The substitution energy and density of states near the Fermi level shown here for 11 niobium-doped crystals were not measured but calculated, with PBE as implemented in VASP.

| crystal | crystal structure | defect | substitution energy (eV) | DOS within 0.4 eV of the Fermi level (states/eV per atom) |
|---|---|---|---|---|
| MoSiGe | I4mm | Nb-doped, cell of 27 atoms | -0.135 | 0.23 |
| ZrP2 | Pnma | Nb-doped, cell of 24 atoms | 1.393 | 0.24 |
| ZrHf2BC2 | P3m1 | Nb-doped, cell of 24 atoms | -0.055 | 0.25 |
| TiTa3C4 | Pmmm | Nb-doped, cell of 32 atoms | 0.062 | 0.31 |
| TiTaAl6 | Cmmm | Nb-doped, cell of 32 atoms | -0.377 | 0.32 |
| Ti6Al16Ir7 | Fm-3m | Nb-doped, cell of 29 atoms | 0.007 | 0.39 |
| TaVC2 | R-3m | Nb-doped, cell of 28 atoms | 0.081 | 0.44 |
| TiN | I4/mmm | Nb-doped, +2.25% biaxial strain in the (001) plane, cell of 32 atoms | 1.288 | 0.45 |
| TaNi3 | Pmmn | Nb-doped, cell of 32 atoms | 0.169 | 0.64 |
| Sc3Ta3Cd2 | P-4m2 | Nb-doped, cell of 32 atoms | -0.086 | 0.92 |
| TaCo6Mo | P4/mmm | Nb-doped, cell of 32 atoms | -0.628 | 0.99 |

The substitution energy ranged from -0.628 eV for Nb-doped TaCo6Mo to 1.393 eV for Nb-doped ZrP2. Within this set of crystals, the substitution energy and the density of states near the Fermi level showed no clear connection. For the rest of the table the mean substitution energy was 0.500 eV, whereas for the 6 crystals that contain tantalum it was -0.130 eV. The defect energies were calculated for neutral defects, with atoms exchanged against the pure elements.